The table lists 7 crystals that contain germanium with their Poisson's ratio, density and elastic constant C44. All values were calculated with SevenNet-0 in SevenNet.

\begin{tabular}{lrrrr}
\hline
crystal & structure & Poisson's ratio & density (g/cm³) & C44 (GPa) \\
\hline
BaGeO3 & cubic perovskite & 0.236 & 6.774 & 123.3 \\
Ge4Te3Se & Pm-3m & 0.254 & 5.967 & 19.9 \\
GeO2 & rutile & 0.254 & 5.941 & 117.2 \\
Ca3GeO & Pm-3m & 0.262 & 3.258 & 33.2 \\
GePb3Se4 & P4/mmm & 0.276 & 7.344 & 11.9 \\
NiGe2 & fluorite & 0.419 & 7.130 & 15.8 \\
NiGe & CsCl type & 0.486 & 8.493 & 2.3 \\
\hline
\end{tabular}

The elastic constant C44 is highest for BaGeO3 (123.3 GPa) and lowest for NiGe (2.3 GPa). The table shows a trend. When the elastic constant C44 is higher, the Poisson's ratio is mostly lower. Among the departures from this tendency is Ca3GeO. Its elastic constant C44 of 33.2 GPa exceeds the 19.9 GPa of Ge4Te3Se, whereas its Poisson's ratio (0.262) is higher than the 0.254 found for Ge4Te3Se.